For 7 crystals that contain tellurium, the band gaps below were calculated with LDA in VASP. The structures were relaxed beforehand with PBEsol. No calculation enters the mean atomic mass, which follows from the formula.

```
crystal	mean atomic mass (u)	band gap (eV)
Ge3TeSeS (P3m1)	76.1	0.0
Zn4TeSe3 (P-43m)	78.3	0.9
BeCdTeSe (P3m1)	82.0	1.1
GeSnTeS (R3m)	87.8	0.2
Mg2ZnCdTe4 (Cm)	92.1	1.3
Zn3CdTe3Se (P4/mmm)	96.3	0.0
Ge2SnTe2Se (P3m1)	99.7	0.3
```

There is no evident relation between band gap and mean atomic mass in these data.